### Selected crystals of space group I4/mcm that contain tin: calculated density and volume per atom

This table contains calculated density and volume per atom for 17 crystals of space group I4/mcm that contain tin. Method: PBEsol. Code: VASP.

```
crystal  density (g/cm³)  volume per atom (Å³)
CdSnS2              4.41                  27.8
Ba3SnS5             4.57                  27.9
SnS2                4.67                  21.7
CaSnO3              5.46                  12.6
SrSnO3              6.37                  13.3
ZnSnO3              6.54                  11.8
ZnSnTe2             6.99                  26.1
BaSnO3              7.14                  14.1
TiSn2               7.30                  21.6
CuSn2               8.19                  20.4
MnSn2               8.63                  18.8
FeSn2               8.95                  18.1
SnPbO3              9.22                  13.5
CoSn2               9.25                  17.7
RuSn2               9.74                  19.2
Th2Sn              10.75                  30.0
Au2Sn              13.62                  20.8
```

No trend linking volume per atom to density is evident in the data. The density follows from two quantities, the mean atomic mass and the volume per atom, as their quotient. If these are given in u and Å³, the quotient times 1.6605 is the density in g/cm³. No crystal in the table exceeds Au2Sn in density (13.62 g/cm³), and none falls below CdSnS2 (4.41 g/cm³).